The table lists outward shift of the neighbours, density of states near the Fermi level, maximum shift of a host atom and defect formation energy for 8 titanium vacancies in crystals that contain nitrogen. All values were calculated with PBE in Quantum ESPRESSO 7.5.

| crystal | crystal structure | defect | mean outward shift of neighbours (Å) | DOS within 0.4 eV of the Fermi level (states/eV per atom) | max. shift of a host atom (Å) | defect formation energy (eV) |
|---|---|---|---|---|---|---|
| HfTiN | Pmn2_1 | Ti vacancy, cell of 23 atoms | 0.1 | 0.587 | 0.142 | 3.6 |
| Ti4CN3 | R-3m | Ti vacancy (next to 3 C and 3 N), cell of 31 atoms | 0.1 | 0.327 | 0.091 | 5.4 |
| Hf2Ti2CN3 | Pmm2 | Ti vacancy (next to 2 C and 4 N), cell of 31 atoms | 0.1 | 0.308 | 0.103 | 4.3 |
| ZrTi7N4 | Amm2 | Ti vacancy (site 3 of 4), cell of 23 atoms | 0.1 | 0.649 | 0.100 | 3.7 |
| HfTi3N4 | R-3m | Ti vacancy (site 2 of 2), cell of 31 atoms | 0.1 | 0.344 | 0.102 | 3.0 |
| Ti2CN | R-3m | Ti vacancy, cell of 27 atoms | 0.1 | 0.221 | 0.100 | 5.6 |
| Ti2NbCN2 | P3m1 | Ti vacancy (next to 6 N), cell of 23 atoms | 0.1 | 0.343 | 0.086 | 3.4 |
| Hf2Ti3C2N3 | R3m | Ti vacancy (site 3 of 3), cell of 39 atoms | 0.1 | 0.320 | 0.124 | 6.2 |

The density of states near the Fermi level is highest for the Ti vacancy in ZrTi7N4 (0.649 states/eV per atom). It is lowest for the Ti vacancy in Ti2CN (0.221 states/eV per atom). Crystals with a higher density of states near the Fermi level mostly have a lower defect formation energy. The rule has exceptions. The tendency fails for the Ti vacancy in ZrTi7N4 and the Ti vacancy in HfTi3N4. The density of states near the Fermi level is 0.649 states/eV per atom for the Ti vacancy in ZrTi7N4 and 0.344 states/eV per atom for the Ti vacancy in HfTi3N4. The defect formation energy is 3.7 eV for the Ti vacancy in ZrTi7N4 and 3.0 eV for the Ti vacancy in HfTi3N4, so that of the Ti vacancy in ZrTi7N4 is higher. Averaged over the 5 crystals that contain carbon, the density of states near the Fermi level is 0.304 states/eV per atom. Averaged over the others, it is 0.527 states/eV per atom.